All entries in the table come from PBE calculations in the unnamed code and give the volume per atom and density of 13 elemental crystals.

| crystal | structure | volume per atom (Å³) | density (g/cm³) |
|---|---|---|---|
| Sb | P3_121 | 30.1 | 6.72 |
| Tl | Cmmm | 33.9 | 10.00 |
| Cs | P4/mmm | 128.0 | 1.73 |
| Li | diamond | 25.6 | 0.45 |
| Ba | C2/m | 64.5 | 3.53 |
| H | C2/m | 15.7 | 0.11 |
| Se | P2/m | 29.5 | 4.45 |
| Li | Immm | 20.2 | 0.57 |
| V | P4/mmm | 15.3 | 5.54 |
| Zr | hcp | 23.4 | 6.47 |
| Rb | R-3m | 94.4 | 1.50 |
| V | I4_1/amd | 14.0 | 6.05 |
| Na | R-3m | 38.0 | 1.00 |

H sits at the bottom of the density range with 0.11 g/cm³, and Tl at the top with 10.00 g/cm³. Compared across the table, density and volume per atom follow no evident pattern. In g/cm³, density is 1.6605 times the mean atomic mass in u divided by the volume per atom in Å³.